## Crystals of space group R-3m compared by mean nearest-neighbour distance and band gap

The table lists the mean nearest-neighbour distance and band gap of 7 crystals of space group R-3m, calculated with revPBE in GPAW 26.7.0. The band gaps given here were calculated with revPBE and are therefore usually smaller than measured ones.

```
crystal,mean nearest-neighbour distance (Å),band gap (eV)
MgZnO2,2.15,2.354
InAlN2,2.17,1.602
Al2AsP,2.58,0.000
ScAuF4,2.20,0.736
Bi,3.11,0.000
YAlN2,2.23,0.837
Pb2TeSe,3.19,0.693
```

In most of the table, where the mean nearest-neighbour distance is larger, the band gap is smaller. Compare Pb2TeSe (mean nearest-neighbour distance 3.19 Å, band gap 0.693 eV) with Al2AsP (mean nearest-neighbour distance 2.58 Å, band gap 0.000 eV). The mean nearest-neighbour distance is larger for Pb2TeSe, but the band gap is larger, contrary to the tendency. The mean nearest-neighbour distance ranges from 2.15 Å for MgZnO2 to 3.19 Å for Pb2TeSe.